### Calculated maximum shift of a host atom and outward shift of the neighbours of point defects in crystals that contain aluminium

This table gives calculated maximum shift of a host atom and outward shift of the neighbours for 10 point defects in crystals that contain aluminium. The method is EAM, and the calculations were done in LAMMPS 22 Jul 2025.

```
crystal	crystal structure	defect	max. shift of a host atom (Å)	mean outward shift of neighbours (Å)
Al3Ag	Cmmm	Ag-on-Al antisite (next to 4 Ag and 8 Al), cell of 32 atoms	0.0	0.004
Al5Ag3	Amm2	Al-on-Ag antisite (next to 4 Ag and 8 Al), cell of 32 atoms	0.0	-0.005
Al3Cu	P-3m1	Cu vacancy, cell of 35 atoms	0.1	-0.009
TiAl	WC type	Ti vacancy, cell of 35 atoms	0.0	-0.024
TaAlCu	Amm2	Cu-on-Al antisite (next to 4 Al, 2 Cu and 6 Ta), cell of 36 atoms	0.3	-0.032
Al2Cu	I4/mcm	Cu vacancy, cell of 23 atoms	0.0	-0.042
AlAg	P4/mmm	Ag vacancy (next to 8 Ag and 4 Al), cell of 23 atoms	0.1	-0.048
Al	P6_3/mmc	Al vacancy (site 1 of 2), cell of 47 atoms	0.1	-0.049
MgAl3	Cmmm	Mg vacancy, cell of 31 atoms	0.1	-0.059
AlCu	C2/m	Al vacancy (next to 3 Al and 8 Cu), cell of 29 atoms	0.7	-0.149
```

In most pairs of crystals, the one with the larger outward shift of the neighbours has the smaller maximum shift of a host atom. Not every crystal fits. The Cu vacancy in Al3Cu has the larger outward shift of the neighbours (−0.009 Å, against −0.042 Å for the Cu vacancy in Al2Cu) but the larger maximum shift of a host atom (0.1 Å, against 0.0 Å). The outward shift of the neighbours ranges from −0.149 Å for the Al vacancy in AlCu to 0.004 Å for the Ag-on-Al antisite in Al3Ag.